### Band gap and volume per atom of crystals of space group I-4

The table below lists the band gap and volume per atom of 8 crystals of space group I-4, which we calculate with TM in VASP. The column for mean atomic mass comes from the formula alone.

| crystal | band gap (eV) | mean atomic mass (u) | volume per atom (Å³) |
|---|---|---|---|
| SiSnPb2Sb4 | 0.000 | 131.0 | 26.996 |
| MgHgPb2As4 | 0.000 | 117.4 | 29.241 |
| AlCdCuHgSe4 | 0.320 | 89.9 | 24.732 |
| AlCd2CuSe4 | 0.700 | 78.9 | 24.598 |
| Ga2CuAgSe4 | 0.451 | 78.3 | 22.937 |
| LaLuNb2S8 | 1.066 | 63.0 | 23.095 |
| BaSrAgSbO6 | 0.871 | 55.1 | 14.017 |
| Al4SeC2S | 1.458 | 30.4 | 15.639 |

The table places MgHgPb2As4 at one end of the volume per atom range, with 29.241 Å³, and BaSrAgSbO6 at the other, with 14.017 Å³. As a rule, where the volume per atom is larger, the mean atomic mass is higher too. Compare MgHgPb2As4 with SiSnPb2Sb4: MgHgPb2As4 has the larger volume per atom, 29.241 Å³ against 26.996 Å³, while its mean atomic mass of 117.4 u is lower than the 131.0 u of SiSnPb2Sb4. Keep in mind that the calculations do not tell us which of these crystals can be made. Some of them exist only on paper.